Calculated density of states near the Fermi level and maximum atomic spin moment of crystals that contain selenium

For 6 crystals that contain selenium, the density of states near the Fermi level and maximum atomic spin moment given below were calculated with WC in SIESTA.

```
crystal      structure  DOS within 0.2 eV of the Fermi level (states/eV per atom)  max. spin moment of an atom (μB)
Mn2Cd2Te3Se       P3m1                                                      0.285                             4.499
Mn2Zn2Te3Se       P3m1                                                      0.324                             4.449
Li2CrSe2         P-4m2                                                      0.416                             3.686
NbVSe5              Cm                                                      0.433                             1.008
FeHSe2            Pnnm                                                      0.567                             1.102
Mn3Se2            P4mm                                                      0.917                             3.170
```

No crystal in the table exceeds Mn3Se2 in density of states near the Fermi level, at 0.917 states/eV per atom, and none falls below Mn2Cd2Te3Se, at 0.285 states/eV per atom. Crystals with a larger maximum atomic spin moment tend to have a lower density of states near the Fermi level. Compared with NbVSe5, Mn3Se2 has a larger maximum atomic spin moment (3.170 μB against 1.008 μB) but a higher density of states near the Fermi level (0.917 states/eV per atom against 0.433 states/eV per atom), contrary to the trend.